The following table gives elastic constant C12 and volume per atom for 10 crystals of space group P3m1. These are calculated values, obtained with MACE at the MACE-MPA-0 level.

```json
[
  {"crystal": "LuScO3", "C12 (GPa)": 147.4, "volume per atom (Å³)": 11.996},
  {"crystal": "Cd4Te2SeS", "C12 (GPa)": 30.8, "volume per atom (Å³)": 32.429},
  {"crystal": "FeCoPt", "C12 (GPa)": 137.9, "volume per atom (Å³)": 13.245},
  {"crystal": "Zn5HgTe6", "C12 (GPa)": 35.5, "volume per atom (Å³)": 30.986},
  {"crystal": "In3SbAs2", "C12 (GPa)": 34.0, "volume per atom (Å³)": 31.878},
  {"crystal": "CdPbTeSe", "C12 (GPa)": 19.5, "volume per atom (Å³)": 37.964},
  {"crystal": "TaCo2Cu", "C12 (GPa)": 160.2, "volume per atom (Å³)": 13.225},
  {"crystal": "MgGePN", "C12 (GPa)": 73.5, "volume per atom (Å³)": 16.748},
  {"crystal": "FeCo2Ni", "C12 (GPa)": 144.5, "volume per atom (Å³)": 11.272},
  {"crystal": "La5YO9", "C12 (GPa)": 119.8, "volume per atom (Å³)": 16.087}
]
```

Crystals whose elastic constant C12 is higher mostly show a smaller volume per atom. TaCo2Cu and FeCo2Ni are an exception: the elastic constant C12 of TaCo2Cu is higher (160.2 GPa against 144.5 GPa), but its volume per atom of 13.225 Å³ is larger than that of FeCo2Ni (11.272 Å³).

The largest volume per atom belongs to CdPbTeSe (37.964 Å³) and the smallest to FeCo2Ni (11.272 Å³). Averaged over the 3 crystals that contain tellurium, the volume per atom is 33.793 Å³. For the others the mean is 16.350 Å³.